Here we look at 11 point defects in crystals that contain silicon. Their outward shift of the neighbours and defect formation energy, given in the table, come from calculations with PET-MAD-S 1.6 carried out in UPET.

\begin{tabular}{lrrrr}
\hline
crystal & crystal structure & defect & mean outward shift of neighbours (Å) & defect formation energy (eV) \\
\hline
SiC & Cm & Si vacancy (site 6 of 6), cell of 23 atoms & 0.337 & 4.599 \\
HfTa2Si6 & C222 & Ta vacancy, cell of 35 atoms & -0.052 & 4.111 \\
HfTiSi2 & Pmc2\_1 & Hf vacancy (site 1 of 2), cell of 31 atoms & -0.074 & 3.489 \\
Si14GeSn & P-42m & Si vacancy (site 3 of 5), cell of 31 atoms & 0.855 & 3.205 \\
Si5C3 & P3m1 & Si-on-C antisite (site 2 of 3), cell of 32 atoms & 0.265 & 3.007 \\
Y10Si3Ge3 & P-62m & Y vacancy (next to 3 Ge), cell of 31 atoms & 0.124 & 2.692 \\
NbSiC2 & P6\_3mc & C vacancy (next to 1 Nb and 3 Si), cell of 31 atoms & -0.080 & 2.375 \\
TiPd2PtSi4 & Pm & Si-on-Pt antisite, cell of 32 atoms & 0.000 & 2.104 \\
SiSn & Imm2 & Si vacancy (site 3 of 3), cell of 29 atoms & -0.459 & 1.147 \\
Si5Ge7Sn2 & Imm2 & Ge-on-Sn antisite, cell of 28 atoms & -0.132 & -0.159 \\
Si2GeC & P3m1 & Ge vacancy, cell of 35 atoms & -0.371 & -0.445 \\
\hline
\end{tabular}

The defect formation energy ranges from -0.445 eV for the Ge vacancy in Si2GeC up to 4.599 eV for the Si vacancy in SiC. There is a general tendency for the outward shift of the neighbours to be larger in crystals whose defect formation energy is higher, even if not every pair follows it. One exception is the Ta vacancy in HfTa2Si6 compared with the Si-on-C antisite in Si5C3. Its defect formation energy of 4.111 eV exceeds the 3.007 eV of the Si-on-C antisite in Si5C3, while its outward shift of the neighbours of -0.052 Å is smaller than the 0.265 Å of the Si-on-C antisite in Si5C3. If we split the table, the 4 crystals that contain germanium come to a mean defect formation energy of 1.323 eV, and the remaining ones to 2.976 eV.

The defects are neutral, and their energies refer to atoms exchanged with the pure elements.